# Table of surface energy and work function: films with (001) faces that contain silicon

The table below lists the surface energy and work function of 9 films with (001) faces that contain silicon, all calculated with PBE in CP2K.

```
crystal,crystal structure,film,surface energy (J/m²),work function (eV)
CoPtSi2(001),P2_1,14.1 Å,1.0,5.03
PtSi(001),Pnma,8.9 Å,1.5,4.81
Co3NiSi4(001),P2_1,8.9 Å,1.4,4.69
WSi2(001),I4/mmm,15.7 Å,2.5,4.56
CoIrSiGe(001),P2_1,9.6 Å,1.4,4.49
NiSi(001),Pnma,5.5 Å,1.8,4.31
Pd2SiGe(001),P2_1,10.7 Å,0.6,4.30
MoSiGe(001),Cmcm,9.3 Å,1.8,4.26
SrSi(001),Cmcm,4.1 Å,0.7,2.34
```

No clear relation between the surface energy and the work function is apparent in this table. Among the crystals listed, CoPtSi2(001) has the largest work function, at 5.03 eV, while SrSi(001) has the smallest, at 2.34 eV.